Here are 8 crystals that contain fluorine. The band gap, density and volume per atom in each row come from rev-vdW-DF2 calculations run in CP2K 2026.2.

```
crystal     structure  band gap (eV)  density (g/cm³)  volume per atom (Å³)
WPF             P-6m2          0.000              8.6                15.015
CsRbPdBr5F       Imm2          0.409              4.4                31.341
Cs3RbF4         Im-3m          5.921              5.0                23.140
LiInF4           Cmmm          4.168              4.3                12.626
Os2N3F3            C2          0.000              8.2                12.171
BaAsF            Cmcm          0.000              5.3                24.172
BaF2         fluorite          6.449              4.8                20.098
BaGeF4         P4/nmm          4.009              4.9                16.316
```

The density ranges from 4.3 g/cm³ for LiInF4 up to 8.6 g/cm³ for WPF. Crystals with a larger band gap mostly have a lower density. Cs3RbF4 and CsRbPdBr5F go against this. Cs3RbF4 has the larger band gap, 5.921 eV to 0.409 eV, while its density of 5.0 g/cm³ is higher than the 4.4 g/cm³ of CsRbPdBr5F.